**Refractive index, band gap and birefringence of crystals of two elements**

For 6 crystals of two elements, we calculated refractive index, band gap and birefringence with r2SCAN+D3(BJ)-ATM in the unnamed code. The results are in the table. Before the calculations, the structures were relaxed with r2SCAN.

```
crystal    structure  long-wavelength refractive index  band gap (eV)  birefringence, extraordinary less ordinary index
La2O3          P-3m1                               2.1           4.23                                           -0.0276
BeTe     zinc blende                               2.6           2.38                                            0.0000
MgF2          rutile                               1.4           8.07                                            0.0125
SiO2          rutile                               1.8           6.53                                            0.0453
HfO2          rutile                               2.1           4.53                                            0.1250
Al4C3           R-3m                               2.7           1.71                                            0.2008
```

The band gap is largest for MgF2, with 8.07 eV, and smallest for Al4C3, with 1.71 eV. A higher refractive index tends to go with a smaller band gap.